## Calculated mean nearest-neighbour distance, shear modulus and bulk modulus of crystals of space group Fmm2 that contain nickel

The table lists the mean nearest-neighbour distance, shear modulus and bulk modulus of 15 crystals of space group Fmm2 that contain nickel, calculated with PET-OMat-S in UPET. The column for mean atomic mass is taken from the formula of each crystal rather than calculated.

| crystal | mean nearest-neighbour distance (Å) | mean atomic mass (u) | shear modulus (GPa) | bulk modulus (GPa) |
|---|---|---|---|---|
| Co2Ni2Si7Sn | 2.321 | 45.88 | 49 | 148.8 |
| AlCo2Ni2Si7 | 2.320 | 38.24 | 53 | 142.0 |
| Al2NiCu2Rh3 | 2.575 | 68.56 | 55 | 177.0 |
| CoNi2PtB2 | 2.165 | 65.50 | 59 | 255.6 |
| Al2Ni3Cu2Rh | 2.528 | 57.51 | 59 | 165.6 |
| Fe3CoNi | 2.443 | 57.03 | 60 | 170.2 |
| MnFeNi | 2.474 | 56.49 | 68 | 101.8 |
| CoNi12PdPt2 | 2.495 | 78.74 | 71 | 199.9 |
| Ni3W4 | 2.535 | 130.21 | 78 | 242.1 |
| Fe2Co3Ni2Pt | 2.512 | 75.12 | 79 | 121.4 |
| Fe2CoNi2Pt3 | 2.601 | 109.16 | 81 | 184.3 |
| CoNi3B2 | 2.120 | 42.77 | 101 | 256.8 |
| Ni3IrRu4 | 2.594 | 96.57 | 112 | 257.2 |
| Co3NiB2 | 2.121 | 42.85 | 112 | 260.4 |
| Fe3NiB2 | 2.142 | 41.31 | 113 | 221.1 |

The mean nearest-neighbour distance is largest for Fe2CoNi2Pt3 and smallest for CoNi3B2, with values of 2.601 Å and 2.120 Å. Sorting by mean nearest-neighbour distance roughly sorts by mean atomic mass too: a larger mean nearest-neighbour distance mostly goes with a higher mean atomic mass. Compare AlCo2Ni2Si7 and Co3NiB2: the mean nearest-neighbour distance of AlCo2Ni2Si7 is larger (2.320 Å against 2.121 Å), while its mean atomic mass of 38.24 u is lower than the 42.85 u of Co3NiB2. With a mean nearest-neighbour distance of 2.528 Å for Al2Ni3Cu2Rh and 2.535 Å for Ni3W4, the two are close in mean nearest-neighbour distance, yet their mean atomic masses differ clearly: 57.51 u against 130.21 u.